The table lists the minimum direct gap, electron affinity and ionisation energy of 16 films that contain gallium, calculated with LDA in GPAW. These calculations start from structures relaxed with another method, PBE.

```
crystal           crystal structure    film  minimum direct gap (eV)  electron affinity (eV)  ionisation energy (eV)
GaInSb2(11-20)                  R3m   6.8 Å                     0.42                    4.54                    4.72
GaInN2(010)                  Pmc2_1  11.8 Å                     0.51                    4.99                    5.47
GaIn2AsP2(100)                 Imm2   6.2 Å                     0.95                    4.75                    5.35
AlGaInAs3(11-20)               P3m1   8.3 Å                     1.12                    4.07                    5.19
Ga3As2N(100)                   Imm2   7.6 Å                     1.13                    4.23                    5.35
AlGa2As2P(010)                 Imm2  18.0 Å                     1.21                    4.31                    5.24
AlGa3AsP3(010)                   Cm   9.8 Å                     1.24                    4.61                    5.52
GaInP2(100)                  Pmn2_1   6.1 Å                     1.40                    4.55                    5.67
Ga2SbP(100)                  Pmn2_1   8.3 Å                     1.54                    3.96                    5.20
GaInAsN(11-20)                 P3m1   3.8 Å                     1.67                    3.97                    5.58
ScAlGaN3(010)                  Imm2   6.6 Å                     1.82                    3.05                    4.86
Ga4As3P(010)                     Cm   4.0 Å                     1.87                    3.82                    5.43
Al2Ga3As3P2(100)               Imm2   4.0 Å                     1.88                    3.75                    5.62
GaAlP2(11-20)                  P3m1   3.9 Å                     2.13                    4.06                    6.06
Ga2PN(11-20)                   P3m1   3.6 Å                     2.20                    3.37                    5.57
Li2AlGaO4(010)                 C2/m   7.2 Å                     2.49                    3.66                    6.14
```

The minimum direct gap generally runs against the electron affinity: a larger electron affinity mostly comes with a smaller minimum direct gap. The tendency does not hold for GaInP2(100) and AlGaInAs3(11-20). With 4.55 eV against 4.07 eV, GaInP2(100) leads in electron affinity, while its minimum direct gap of 1.40 eV is larger than the 1.12 eV of AlGaInAs3(11-20).